### Table of density, formation energy, volume per atom and minimum direct gap for crystals of three elements

The table below lists the density, formation energy, volume per atom and minimum direct gap of 6 crystals of three elements, calculated with PBE in SIESTA 5.4.2.

| crystal | structure | density (g/cm³) | formation energy (eV/atom) | volume per atom (Å³) | minimum direct gap (eV) |
|---|---|---|---|---|---|
| ZnCd3Se4 | P2_1 | 5.4 | -0.60 | 27.786 | 0.81 |
| CsLiS | P6_3/mmc | 3.3 | -1.28 | 28.453 | 2.36 |
| Sc2TiO5 | Cmc2_1 | 3.5 | -3.47 | 12.776 | 3.28 |
| Na2BrCl | R-3m | 2.6 | -1.87 | 25.411 | 4.24 |
| Li2Si2O5 | Ccc2 | 2.3 | -2.61 | 11.829 | 5.24 |
| CuAuI2 | P3m1 | 6.6 | -0.08 | 32.517 | 0.49 |

Of all entries, CuAuI2 has the highest formation energy (-0.08 eV/atom), while Sc2TiO5 has the lowest (-3.47 eV/atom). The formation energy and the volume per atom broadly follow each other in this table: where one is higher, the other is mostly larger. Against the tendency, the volume per atom of ZnCd3Se4 is smaller than that of CsLiS (27.786 Å³ against 28.453 Å³), even though ZnCd3Se4 has the higher formation energy (-0.60 eV/atom against -1.28 eV/atom).

PBE usually gives volumes slightly larger than measured, and so densities that are slightly too low.